# Volume per atom and net spin moment per atom in crystals that contain calcium

The values in the following table are the volume per atom and net spin moment per atom of 10 crystals that contain calcium. I obtained them from PBE calculations carried out in VASP 6.6.1. Some of these crystals exist only on paper, and calculations like these do not show whether all of them can be made.

```
crystal              volume per atom (Å³)  net moment per atom (μB)
CaMn2Sb2 (P-3m1)                    25.70                       0.0
CaIn3TlCo (Pmma)                    23.45                       0.0
Ca3MnAl9Si5 (P-62m)                 18.20                       0.0
Ca3Co8Sb4 (Fm-3m)                   16.97                       0.5
CaIn4Cd2Ni7 (Ibam)                  16.79                       0.0
Ca4Co3BC4 (C2/m)                    16.13                       0.2
Ca5Ni9P7 (P-6)                      15.49                       0.0
Ca2Fe7AsP3 (Pmn2_1)                 14.42                       0.6
Ca3Co13B2 (P6/mmm)                  13.04                       0.9
CaMn9Si2 (I4_1/amd)                 12.65                       0.7
```

The largest volume per atom in the table belongs to CaMn2Sb2 (25.70 Å³), the smallest to CaMn9Si2 (12.65 Å³). Where one crystal has a larger volume per atom than another, its net spin moment per atom is usually smaller.

Compare Ca3Co8Sb4 and Ca5Ni9P7. Although the volume per atom of Ca3Co8Sb4 (16.97 Å³) is larger than that of Ca5Ni9P7 (15.49 Å³), the net spin moment per atom of Ca3Co8Sb4 (0.5 μB) is larger than that of Ca5Ni9P7 (0.0 μB). The volume per atom hardly differs between Ca3Co8Sb4 (16.97 Å³) and CaIn4Cd2Ni7 (16.79 Å³), yet the net spin moment per atom does: 0.5 μB against 0.0 μB.